The following table contains the outward shift of the neighbours and defect formation energy of 10 silver vacancies. None of the values are measured. They were obtained from calculations with PBE in VASP.

| crystal | crystal structure | defect | mean outward shift of neighbours (Å) | defect formation energy (eV) |
|---|---|---|---|---|
| AgPb | CsCl type | Ag vacancy, cell of 31 atoms | -0.038 | 0.0 |
| AgAu | R-3m | Ag vacancy, cell of 31 atoms | -0.038 | 0.5 |
| KAg3Se2 | C2/m | Ag vacancy (next to 6 Ag and 3 Se), cell of 35 atoms | -0.076 | 0.6 |
| InAg6Sn | P4/mmm | Ag vacancy (next to 8 Ag and 4 In), cell of 31 atoms | -0.040 | 0.6 |
| In2CuAgSe4 | I-4 | Ag vacancy, cell of 31 atoms | -0.171 | 0.6 |
| SrAg2 | Imma | Ag vacancy, cell of 23 atoms | 0.002 | 0.7 |
| Ag | fcc | Ag vacancy, cell of 26 atoms | -0.032 | 0.9 |
| Ag3Pd | Cu3Au type | Ag vacancy, cell of 31 atoms | -0.033 | 1.1 |
| KAgMo2C2 | P-6m2 | Ag vacancy, cell of 23 atoms | 0.056 | 1.4 |
| CdAg2O4 | I4_1/amd | Ag vacancy, cell of 27 atoms | 0.085 | 3.8 |

A larger outward shift of the neighbours usually goes together with a higher defect formation energy in this table. Not every pair follows this rule. With -0.038 Å against -0.171 Å, the Ag vacancy in AgPb has a larger outward shift of the neighbours than the Ag vacancy in In2CuAgSe4, but its defect formation energy is lower: 0.0 eV compared with 0.6 eV. Among the crystals in the table, the Ag vacancy in CdAg2O4 has the highest defect formation energy, at 3.8 eV, and the Ag vacancy in AgPb the lowest, at 0.0 eV.

Defect energies here refer to neutral defects and to atoms exchanged with the pure elements.